# The density of states near the Fermi level and Fermi velocity of crystals of two elements

For 14 crystals of two elements, the density of states near the Fermi level and Fermi velocity were calculated with RPBE in Elk. The results are given in the following table. A note on structures. These were relaxed with PBEsol before the calculations here. A note on the mass column. No calculation is needed for it. It comes from the chemical formula alone.

| crystal | DOS within 0.2 eV of the Fermi level (states/eV per atom) | mean atomic mass (u) | mean Fermi velocity (×10⁵ m/s) |
|---|---|---|---|
| CeZr (R-3m) | 2.3 | 115.7 | 2.8 |
| TiTe (NiAs type) | 0.6 | 87.7 | 2.1 |
| AgSn (P4/mmm) | 0.4 | 113.3 | 12.0 |
| Re2Si (I4/mmm) | 0.4 | 133.5 | 6.5 |
| In2Au (antifluorite) | 0.3 | 142.2 | 11.7 |
| NiSe (zinc blende) | 1.0 | 68.8 | 5.4 |
| Ga2Au (antifluorite) | 0.3 | 112.1 | 11.4 |
| WN (C2/m) | 0.2 | 98.9 | 5.9 |
| ZrNi (CsCl type) | 1.1 | 75.0 | 4.4 |
| MoAs (I4_1md) | 0.7 | 85.4 | 3.4 |
| IrRu (WC type) | 0.9 | 146.6 | 5.6 |
| TiNb (CsCl type) | 1.9 | 70.4 | 4.0 |
| Al2Au (antifluorite) | 0.3 | 83.6 | 11.0 |
| AlAg (Cmmm) | 0.3 | 67.4 | 10.5 |

A rough rule holds in this set. A higher Fermi velocity tends to come with a lower density of states near the Fermi level. Treat it as a tendency only. Not every pair follows the trend. For AgSn the Fermi velocity is 12.0 ×10⁵ m/s and the density of states near the Fermi level is 0.4 states/eV per atom. For WN they are 5.9 ×10⁵ m/s and 0.2 states/eV per atom. So AgSn has the higher Fermi velocity, but its density of states near the Fermi level is higher. We see the same kind of exception for ZrNi and TiTe. The Fermi velocity is higher for ZrNi (4.4 ×10⁵ m/s) than for TiTe (2.1 ×10⁵ m/s). The density of states near the Fermi level does not follow. It is higher for ZrNi (1.1 states/eV per atom) than for TiTe (0.6 states/eV per atom). For CeZr the density of states near the Fermi level is 2.3 states/eV per atom. No crystal in the table goes above that. For WN it is 0.2 states/eV per atom, and none goes below. In this table, 3 crystals contain gold. Their mean density of states near the Fermi level is 0.3 states/eV per atom. The remaining crystals average 0.9 states/eV per atom.